Table of Young's modulus and maximum zone-centre phonon frequency without LO shift for crystals of space group R-3m

Calculated Young's modulus and maximum zone-centre phonon frequency without LO shift are given for 15 crystals of space group R-3m. The calculations used PET-MAD-S 1.6 and were run in UPET.

```
crystal     Young's modulus (GPa)  max. phonon at Γ, no LO shift (cm⁻¹)
HgGeTe2                        42                                 149.3
SrPbCl4                        37                                 184.4
Pd3Pb2As                       42                                 185.1
Pb2SeS                         64                                 187.9
Zn2Ag3                         68                                 188.4
Hg2SeS                         42                                 195.9
ZnGeSe2                        86                                 198.1
Ca4Li2ZnCd                     40                                 268.9
MgPb3S4                        75                                 301.8
ZrTaSi2                       145                                 375.3
Zr3HfN4                       326                                 494.3
ZrTaB2                        292                                 562.0
TiNb4C2N3                     302                                 601.4
Hf2Nb2CN3                     335                                 615.6
YGaN2                         163                                 626.2
```

There is a tendency for the Young's modulus to be higher in crystals whose maximum zone-centre phonon frequency without LO shift is higher, with some exceptions. The tendency does not hold for Ca4Li2ZnCd compared with Pb2SeS. With a higher maximum zone-centre phonon frequency without LO shift (268.9 cm⁻¹, against 187.9 cm⁻¹ for Pb2SeS), Ca4Li2ZnCd has a lower Young's modulus, 40 GPa against 64 GPa. A further exception is YGaN2. Its maximum zone-centre phonon frequency without LO shift is higher than that of Zr3HfN4 (626.2 cm⁻¹ against 494.3 cm⁻¹), yet its Young's modulus is lower (163 GPa against 326 GPa). The maximum zone-centre phonon frequency without LO shift of Hf2Nb2CN3 (615.6 cm⁻¹) is close to that of YGaN2 (626.2 cm⁻¹), while their Young's moduli differ markedly: 335 GPa against 163 GPa.